We calculated the density of states near the Fermi level, Debye temperature and Poisson's ratio of 6 crystals that contain rhenium with PBE in CP2K. The table gives the values.

| crystal | structure | DOS within 0.2 eV of the Fermi level (states/eV per atom) | elastic Debye temperature (K) | Poisson's ratio |
|---|---|---|---|---|
| ReMoO6 | P4mm | 0.17 | 561.20 | 0.2807 |
| ReGe2 | I4/mmm | 0.54 | 358.07 | 0.2778 |
| TaRe2 | I4/mmm | 0.67 | 361.10 | 0.2978 |
| ReW | Cmmm | 0.82 | 361.83 | 0.3099 |
| NbRe2 | I4/mmm | 0.82 | 371.03 | 0.3106 |
| Re3W | P4/mmm | 0.90 | 338.56 | 0.3376 |

Across the table, the density of states near the Fermi level was generally higher for crystals whose Poisson's ratio was higher. The tendency did not hold for ReMoO6 and ReGe2. Although the Poisson's ratio of ReMoO6 was higher (0.2807, compared with 0.2778), its density of states near the Fermi level came out lower (0.17 states/eV per atom, compared with 0.54 states/eV per atom). In this set, the density of states near the Fermi level was highest for Re3W, with 0.90 states/eV per atom, and lowest for ReMoO6, with 0.17 states/eV per atom.